# Table of lattice parameter c and volume per atom for crystals of space group I-4m2 that contain tellurium

Here we compare 7 crystals of space group I-4m2 that contain tellurium. For each one the table gives the lattice parameter c and volume per atom. The values come from PBE+D3 calculations in CP2K.

| crystal | c (Å) | volume per atom (Å³) |
|---|---|---|
| CdHg2Te3 | 19.57 | 35.4 |
| MgCd2Te3 | 19.51 | 34.9 |
| MgHg2Te3 | 19.48 | 35.1 |
| ZnHg2Te3 | 19.36 | 33.2 |
| Cd2HgTe2Se | 19.11 | 33.1 |
| MgZn2Te3 | 18.79 | 30.5 |
| Zn2HgTe2Se | 18.44 | 28.8 |

As a rule, a larger lattice parameter c comes with a larger volume per atom. The rule is a tendency, not a law. MgHg2Te3 has a lattice parameter c of 19.48 Å and a volume per atom of 35.1 Å³. MgCd2Te3 has a larger lattice parameter c, 19.51 Å. Its volume per atom, 34.9 Å³, is nonetheless smaller. This pair goes against the trend.

Group the crystals. Those that contain zinc (3 of them) average 18.86 Å in lattice parameter c. The remaining ones average 19.42 Å. Follow one element down its group: MgZn2Te3 18.79 Å, MgCd2Te3 19.51 Å, MgHg2Te3 19.48 Å. The lattice parameter c does not change in one direction.